What follows is a table of 6 crystals of three elements. The density and linear thermal expansion coefficient at 300 K in it were calculated at the PET-OMAD-S level with UPET 0.3.1.

| crystal | structure | density (g/cm³) | linear thermal expansion at 300 K (×10⁻⁶/K) |
|---|---|---|---|
| LiPd2Sn | Heusler | 9.2 | 16 |
| LuVO4 | I4_1/amd | 6.2 | 1 |
| ZrGeO4 | I4_1/a | 6.1 | 5 |
| Al2InAs3 | P3m1 | 4.4 | 4 |
| SrCa3O4 | Pm-3m | 3.9 | 13 |
| ScVO4 | Cmcm | 3.4 | 6 |

Of all the entries, LuVO4 has the smallest linear thermal expansion coefficient at 300 K (1 ×10⁻⁶/K), while LiPd2Sn has the largest (16 ×10⁻⁶/K). Sorting by linear thermal expansion coefficient at 300 K doesn't put the density values in any recognisable order for this table.